This page collects calculated elastic constant C44, elastic constant C11 and Debye temperature for 15 crystals of three elements. The calculations were carried out in LAMMPS 22 Jul 2025 at the Stillinger-Weber level.

\begin{tabular}{lrrrr}
\hline
crystal & structure & C44 (GPa) & C11 (GPa) & elastic Debye temperature (K) \\
\hline
Hg5Te4Se & I-4 & 18.4 & 61.62 & 142.9 \\
Hg4Te3Se & P-43m & 18.5 & 59.55 & 143.8 \\
HgCdTe2 & P-4m2 & 20.4 & 67.39 & 161.3 \\
Hg3TeS2 & P3m1 & 17.7 & 77.12 & 164.7 \\
Cd2HgTe3 & P3m1 & 16.2 & 68.69 & 169.9 \\
Hg4TeS3 & P3m1 & 18.5 & 83.46 & 173.8 \\
Hg6SeS5 & P3m1 & 20.9 & 98.20 & 195.6 \\
Zn5Te4Se & I-4 & 28.2 & 92.34 & 232.6 \\
CdHg2S3 & I-4m2 & 34.3 & 108.24 & 237.7 \\
Cd6Se5S & R3 & 30.3 & 100.32 & 265.8 \\
Zn2TeSe & P-4m2 & 37.0 & 126.25 & 272.2 \\
Cd3Se2S & I-4m2 & 39.0 & 104.14 & 276.7 \\
Zn6Se5S & P3m1 & 28.6 & 106.20 & 284.2 \\
Cd7Se2S5 & I-4m2 & 43.1 & 112.34 & 305.8 \\
CdZnS2 & I-42d & 38.7 & 110.77 & 324.3 \\
\hline
\end{tabular}

The Debye temperature of CdZnS2, 324.3 K, is the highest value in the table. At the other end, 142.9 K is obtained for Hg5Te4Se. When the crystals are compared by Debye temperature, those with the higher values are mostly found to have a higher elastic constant C11 too.

This does not hold for every pair. Cd3Se2S has a higher Debye temperature than CdHg2S3 (276.7 K against 237.7 K), but a lower elastic constant C11 (104.14 GPa against 108.24 GPa). Among the listed crystals, 8 contain mercury. Their mean Debye temperature is 173.7 K, against 280.2 K for the others.